Films that contain chlorine: calculated electron affinity, ionisation energy and minimum direct gap

The table below lists the electron affinity, ionisation energy and minimum direct gap of 6 films that contain chlorine, as calculated with HSE06 in Quantum ESPRESSO. Structural relaxation was carried out in advance with PBEsol, not with the method used for the values reported here.

\begin{tabular}{lrrrrr}
\hline
crystal & crystal structure & film & electron affinity (eV) & ionisation energy (eV) & minimum direct gap (eV) \\
\hline
Rb2PdCl6(111) & Fm-3m & 22.7 Å & 5.19 & 7.589 & 2.4 \\
LiAg2BrCl2(11-20) & P3m1 & 3.8 Å & 3.27 & 7.199 & 3.9 \\
Ba2ICl3(001) & – & 9 Å, I at the surface & 1.82 & 7.279 & 5.5 \\
CsCl(001) & rock salt & 13.8 Å & 0.82 & 6.664 & 5.9 \\
RbCl(001) & rock salt & 9.8 Å & 0.97 & 6.926 & 6.0 \\
Ba2Cl3F(001) & – & 9 Å, F at the surface & 1.01 & 6.988 & 6.0 \\
\hline
\end{tabular}

In general, crystals with a larger electron affinity also have a higher ionisation energy, although the relation is not strict. One exception is LiAg2BrCl2(11-20), compared with Ba2ICl3(001). Although the electron affinity of LiAg2BrCl2(11-20) is larger (3.27 eV against 1.82 eV), its ionisation energy (7.199 eV) is lower than that of Ba2ICl3(001) (7.279 eV). The highest ionisation energy in the table belongs to Rb2PdCl6(111) (7.589 eV). The lowest belongs to CsCl(001) (6.664 eV).